### Calculated surface energy, work function, mean nearest-neighbour distance and density of states near the Fermi level of films that contain nickel

The surface energy, work function, mean nearest-neighbour distance and density of states near the Fermi level given here for 7 films that contain nickel were obtained by calculation, with r2SCAN as the method and the unnamed code as the code.

| crystal | crystal structure | film | surface energy (J/m²) | work function (eV) | mean nearest-neighbour distance (Å) | DOS within 0.2 eV of the Fermi level (states/eV per atom) |
|---|---|---|---|---|---|---|
| ZnBe6Ni(11-20) | R-3m | 9.2 Å | 1.8 | 5.1 | 2.20 | 0.266 |
| NiSi2(311) | fluorite | 14.6 Å | 1.4 | 5.0 | 2.29 | 0.191 |
| Al4CoNiRu2(100) | I4/mmm | 4.2 Å | 2.4 | 4.8 | 2.44 | 0.979 |
| NiPdGe2(010) | P2_1/m | 7.0 Å | 1.4 | 4.6 | 2.35 | 0.422 |
| Ni3Sn(10-10) | P6_3/mmc | 9.1 Å | 1.5 | 4.5 | 2.48 | 1.008 |
| Al5Co2NiIr2(110) | P2/m | 7.9 Å | 2.8 | 4.4 | 2.42 | 0.575 |
| NiCuAgSn(010) | P2_1/m | 4.3 Å | 1.0 | 4.4 | 2.55 | 0.606 |

Of the crystals in the table, Al5Co2NiIr2(110) has the highest surface energy, at 2.8 J/m², and NiCuAgSn(010) the lowest surface energy, at 1.0 J/m². No clear connection between the surface energy and the mean nearest-neighbour distance can be seen in these results.